Crystals of three elements and their calculated elastic constant C11, elastic constant C12 and Young's modulus

The elastic constant C11, elastic constant C12 and Young's modulus given below for 13 crystals of three elements come from calculations with PBEsol in the unnamed plane-wave code.

| crystal | structure | C11 (GPa) | C12 (GPa) | Young's modulus (GPa) |
|---|---|---|---|---|
| Y3InN4 | I4/mmm | 315.3 | 89 | 272 |
| AlCu2Ru | F-43m | 215.4 | 175 | 162 |
| In2Ni2Au | P3m1 | 186.0 | 113 | 117 |
| VCdO3 | P4mm | 167.1 | 99 | 49 |
| GaAg2Au | P-6m2 | 165.8 | 104 | 90 |
| Al2CuAg | P-6m2 | 165.3 | 89 | 113 |
| CaSn3S4 | Pm-3m | 149.1 | 18 | 82 |
| MgHgO2 | R-3m | 143.8 | 48 | 81 |
| BaZn2Ni | R3m | 114.9 | 54 | 47 |
| Ga3SbAs2 | P3m1 | 111.9 | 40 | 89 |
| SrPb2F6 | P-3m1 | 109.3 | 56 | 72 |
| NaSbSe2 | R-3m | 81.5 | 23 | 58 |
| Ge2Pb3C | P3m1 | 74.0 | 37 | 52 |

The elastic constant C12 tends to follow the elastic constant C11, being higher for most crystals whose elastic constant C11 is higher. CaSn3S4 and SrPb2F6 run against this tendency. Although the elastic constant C11 of CaSn3S4 is higher, 149.1 GPa as against 109.3 GPa, its elastic constant C12 (18 GPa) is lower than that of SrPb2F6 (56 GPa). At one end of the range sits Y3InN4, whose elastic constant C11 is 315.3 GPa, and at the other end sits Ge2Pb3C, with 74.0 GPa.